For 12 crystals of four elements, I give the maximum atomic spin moment, density and volume per atom below. These are calculated values, obtained with PBEsol as implemented in VASP. The column for mean atomic mass is derived from each formula, not computed.

```
crystal              max. spin moment of an atom (μB)  density (g/cm³)  volume per atom (Å³)  mean atomic mass (u)
GdAgSeO (I4_1md)                                 6.75              7.9                 18.98                  90.0
KMnTlF4 (I4mm)                                   4.54              5.3                 16.69                  53.5
KMnAgS2 (I-4m2)                                  4.17              4.0                 21.82                  53.2
Fe2Ni2Pd3Pt (Amm2)                               3.10             11.9                 13.01                  92.9
MnCoNi5Pd (Pmm2)                                 3.02              9.5                 11.18                  64.2
Mn3Ga2Co6Sn (P-3m1)                              2.85              9.2                 11.74                  64.7
MnAl2FeSn2 (P-4m2)                               2.04              6.7                 16.57                  67.0
KCeCo2O6 (P4/mmm)                                1.33              6.2                 10.53                  39.3
Zr2HfVN4 (Pmm2)                                  1.06              8.8                 11.00                  58.5
La2AlRuO6 (I4/m)                                 0.70              7.3                 11.44                  50.2
TiCu2SnO6 (R3)                                   0.63              6.1                 10.66                  39.0
ScGaCuO4 (R3m)                                   0.51              5.2                 11.13                  34.6
```

The maximum atomic spin moment is largest for GdAgSeO and smallest for ScGaCuO4, at 6.75 μB and 0.51 μB respectively. Where the volume per atom is larger, the maximum atomic spin moment is usually larger too. ScGaCuO4 and KCeCo2O6 do not fit the tendency. With 11.13 Å³ against 10.53 Å³, ScGaCuO4 has the larger volume per atom, while its maximum atomic spin moment of 0.51 μB is smaller than the 1.33 μB of KCeCo2O6. MnAl2FeSn2 compared with MnCoNi5Pd is a further case. Its volume per atom is larger (16.57 Å³ vs. 11.18 Å³), and its maximum atomic spin moment is nevertheless smaller (2.04 μB vs. 3.02 μB). KMnTlF4 and MnAl2FeSn2 share almost the same volume per atom, at 16.69 Å³ and 16.57 Å³, but their maximum atomic spin moment differs, 4.54 μB for KMnTlF4 and 2.04 μB for MnAl2FeSn2.